The following data cover 16 crystals that contain oxygen. Their band gaps were calculated with PBE, using CP2K. Each structure had first been relaxed with PBEsol. Mean atomic masses are taken from the formulae and do not come from the calculations.

| crystal | structure | mean atomic mass (u) | band gap (eV) |
|---|---|---|---|
| Cu3SnO4 | P3m1 | 47 | 0.00 |
| Nb2SnPbO6 | P4/mmm | 61 | 0.00 |
| LuOF | R-3m | 70 | 5.27 |
| Si3SnO8 | Immm | 28 | 3.44 |
| LaAgSO | P4/nmm | 74 | 1.43 |
| ZrNb2MoO8 | Pmm2 | 42 | 0.00 |
| TlHO2 | Pa-3 | 59 | 0.00 |
| TiCd2SnO6 | R3 | 49 | 2.21 |
| Sr2TiRuO6 | I4/m | 42 | 0.00 |
| SiGeSn2O8 | Pmmm | 39 | 0.92 |
| Sr2FeCuO6 | Fm-3m | 39 | 0.00 |
| MoTeO6 | P4/mbm | 40 | 0.35 |
| Mg2Cd3O5 | Imm2 | 47 | 0.66 |
| MoSO6 | P42_12 | 28 | 0.32 |
| Mg3Zr2O7 | I4/mmm | 31 | 0.71 |
| YVO3 | cubic perovskite | 38 | 0.00 |

Within this set of crystals, the mean atomic mass cannot be read off from the band gap. Measured band gaps are usually larger than those calculated with PBE.